Properties of point defects in crystals that contain fluorine: gap between filled and empty levels and maximum atomic spin moment

In the following table, 8 point defects in crystals that contain fluorine are compared by their gap between filled and empty levels and maximum atomic spin moment, as calculated with mBJ in VASP. The calculations start from structures previously relaxed with PBE.

```json
[
  {"crystal": "AlTlF4", "crystal structure": "I4/mcm", "defect": "Zn-doped, cell of 24 atoms", "gap between filled and empty levels (eV)": 0.0, "max. spin moment of an atom (μB)": 0.127},
  {"crystal": "NaTeH6O6F", "crystal structure": "R3", "defect": "H interstitial, cell of 31 atoms", "gap between filled and empty levels (eV)": 1.6, "max. spin moment of an atom (μB)": 0.218},
  {"crystal": "KBe2BO3F2", "crystal structure": "R32", "defect": "Si-doped, cell of 36 atoms", "gap between filled and empty levels (eV)": 6.8, "max. spin moment of an atom (μB)": 0.315},
  {"crystal": "PbClF", "crystal structure": "P4/nmm", "defect": "12.5% In, −1.5% biaxial strain in the (001) plane", "gap between filled and empty levels (eV)": 2.0, "max. spin moment of an atom (μB)": 0.604},
  {"crystal": "NaAuF4", "crystal structure": "I4/mcm", "defect": "Sn-doped, cell of 24 atoms", "gap between filled and empty levels (eV)": 1.9, "max. spin moment of an atom (μB)": 0.631},
  {"crystal": "MgZnF4", "crystal structure": "Cmmm", "defect": "In-doped, cell of 24 atoms", "gap between filled and empty levels (eV)": 1.5, "max. spin moment of an atom (μB)": 0.666},
  {"crystal": "AlF3", "crystal structure": "R-3c", "defect": "F interstitial, cell of 33 atoms", "gap between filled and empty levels (eV)": 0.0, "max. spin moment of an atom (μB)": 0.876},
  {"crystal": "CrF3", "crystal structure": "R-3c", "defect": "H-doped, cell of 32 atoms", "gap between filled and empty levels (eV)": 3.4, "max. spin moment of an atom (μB)": 2.778}
]
```

For the crystals listed, the maximum atomic spin moment varies without any clear dependence on the gap between filled and empty levels.